The table lists the bulk modulus, shear modulus and effective electron mass of 10 crystals of space group Fm-3m, calculated with PBEsol in VASP.

```
crystal     bulk modulus (GPa)  shear modulus (GPa)  electron mass (mₑ)
Ba2HfTiO6               176.59                  110                0.61
Rb2TaNbO6               193.88                  127                0.38
Sr2FeH6                  54.56                   35                1.08
Cs2GePbCl6               27.81                   12                0.20
LaAl2BiO6               206.43                  132                0.24
Cs2CdPbF6                53.78                   20                0.66
BaCaHf2O6               176.68                  106                0.47
NaTi2BiO6               192.16                   96                0.29
Cs2PtCl6                 11.69                    7                0.83
Sr2TiPbO6               152.68                   74                0.38
```

In most cases, the crystals with the higher shear modulus also have the higher bulk modulus. Exceptions exist. For Ba2HfTiO6, the shear modulus is 110 GPa and the bulk modulus 176.59 GPa, for NaTi2BiO6 they are 96 GPa and 192.16 GPa, so the shear modulus of Ba2HfTiO6 is higher while its bulk modulus is lower.